We calculated surface energy and mean nearest-neighbour distance for 11 films that contain sulfur. The method was PET-OMat-S and the program was UPET. The results are collected in the table below.

| crystal | crystal structure | film | surface energy (J/m²) | mean nearest-neighbour distance (Å) |
|---|---|---|---|---|
| Ag2S(010) | Cmcm | 3.7 Å | 0.081 | 2.393 |
| TaTlS3(010) | Pnma | 6.9 Å | 0.107 | 2.414 |
| GaCuS2(11-20) | P3m1 | 5.6 Å | 0.283 | 2.242 |
| NaLiS2(010) | C2/m | 4.6 Å | 0.335 | 2.388 |
| Pb4Te3S(100) | C2/m | 21.8 Å | 0.350 | 3.022 |
| Mg4TeS3(11-20) | P3m1 | 10.4 Å | 0.360 | 2.461 |
| Mg4Se3S(11-20) | P-6m2 | 11.1 Å | 0.401 | 2.541 |
| YS(001) | rock salt | 8.2 Å | 0.425 | 2.693 |
| NiS(10-10) | NiAs type | 8.8 Å | 0.443 | 2.329 |
| LaS(001) | rock salt | 11.6 Å | 0.535 | 2.876 |
| FeAsS(010) | P2_1/c | 11.2 Å | 1.044 | 2.217 |

The largest mean nearest-neighbour distance in this set belongs to Pb4Te3S(100), and the smallest mean nearest-neighbour distance belongs to FeAsS(010). Their values are 3.022 Å and 2.217 Å. We find no clear trend connecting mean nearest-neighbour distance and surface energy for these crystals. Compare GaCuS2(11-20) with FeAsS(010). With a mean nearest-neighbour distance of 2.242 Å and 2.217 Å, the two are close. With a surface energy of 0.283 J/m² and 1.044 J/m², they are not.